For 12 point defects in crystals that contain oxygen, the table gives the distance to the site's neighbours and change in volume per atom as calculated in VASP 6.6.1 at the r2SCAN level.

```
crystal    crystal structure                      defect  mean distance to neighbours (Å)  change in volume (%)
LaAlO3                  R-3c                    12.5% Sr                           2.7137                 -0.14
Sr3P2O8                 R-3m                     3.12% F                           2.2218                  1.31
Ag5Pb2O6               P-31m  In-doped, cell of 26 atoms                           2.1938                 -2.33
ZrO2                P4_2/nmc  Pb-doped, cell of 24 atoms                           2.1056                  1.97
Ta2O5                   Cmmm  Sn-doped, cell of 28 atoms                           2.0493                  1.09
ZnSnO3                   R-3  Sb-doped, cell of 40 atoms                           2.0304                  0.97
SiO2                    C2/c  Ag-doped, cell of 24 atoms                           2.0277                  0.54
ZnCdO2                  P3m1                     12.5% N                           2.0204                 -0.17
BeO                 wurtzite                     6.25% P                           2.0026                  6.99
IrO2                P4_2/mnm   W-doped, cell of 24 atoms                           1.9444                  1.16
Cu3Sn4O12               Im-3                      25% Ge                           1.9224                 -4.36
BaNiO2                  Cmcm                      25% Al                           1.8504                  0.56
```

LaAlO3 with 12.5% Sr has the largest distance to the site's neighbours in the table, 2.7137 Å, and BaNiO2 with 25% Al has the smallest distance to the site's neighbours, 1.8504 Å. Sorting the rows by distance to the site's neighbours leaves the change in volume per atom without any recognisable pattern.